# Crystals that contain oxygen, volume per atom and density from calculation

For 11 crystals that contain oxygen, the volume per atom and density given below were calculated with PBEsol+D3(BJ) using VASP. Unlike the other quantities, the mean atomic mass is taken from the formula rather than calculated.

| crystal | structure | volume per atom (Å³) | density (g/cm³) | mean atomic mass (u) |
|---|---|---|---|---|
| HfO2 | P4_2/nmc | 10.6 | 10.99 | 70 |
| SiO2 | P4_12_12 | 13.5 | 2.46 | 20 |
| BaZrO3 | cubic perovskite | 14.4 | 6.36 | 55 |
| PbO2 | rutile | 14.0 | 9.46 | 80 |
| SrO | rock salt | 16.4 | 5.23 | 52 |
| MnO2 | P-3m1 | 10.2 | 4.70 | 29 |
| CoO | R-3m | 9.6 | 6.47 | 37 |
| KTaO3 | cubic perovskite | 12.5 | 7.12 | 54 |
| CaO | I4_1md | 13.1 | 3.55 | 28 |
| BaTiO3 | P1 | 12.5 | 6.20 | 47 |
| CdO | rock salt | 12.7 | 8.38 | 64 |

Among these crystals the density is highest for HfO2 (10.99 g/cm³) and lowest for SiO2 (2.46 g/cm³). Crystals with a higher mean atomic mass generally have a higher density. The tendency does not hold for SrO and CoO: the mean atomic mass of SrO is higher (52 u against 37 u), while its density is lower (5.23 g/cm³ against 6.47 g/cm³). That SrO is less dense than CoO while having heavier atoms follows from its volume per atom, 16.4 Å³ against 9.6 Å³.